For 13 crystals of space group Imm2 that contain arsenic, formation energy and density were calculated with PET-OMAD-S+D3(BJ) using UPET and are tabulated below.

```
crystal,formation energy (eV/atom),density (g/cm³)
Al3SbAsP,-0.26,3.68
In3SbAsP,-0.06,5.60
Al2In3As5,-0.21,5.11
Ga5As3P2,-0.31,5.03
Al6GaAs6P,-0.36,3.86
Ga5As2P3,-0.33,4.80
Al2GaSb2As,-0.11,4.72
Al4B4SbAsP6,-0.10,3.40
AlGaInAs3,-0.24,5.08
Al2In5As6N,-0.11,5.44
GaIn2Sb2As,-0.04,5.85
Al3AsP2,-0.46,2.92
Al5As2P3,-0.45,3.01
```

- Formation energy and density tend to rise together.
- The trend does not hold for Al4B4SbAsP6 and Ga5As3P2. Al4B4SbAsP6 has the higher formation energy, −0.10 eV/atom against −0.31 eV/atom, but its density is lower, 3.40 g/cm³ against 5.03 g/cm³.
- The formation energy ranges from −0.46 eV/atom for Al3AsP2 to −0.04 eV/atom for GaIn2Sb2As.
- Mean formation energy: −0.11 eV/atom for the 5 crystals that contain antimony, −0.31 eV/atom for the rest.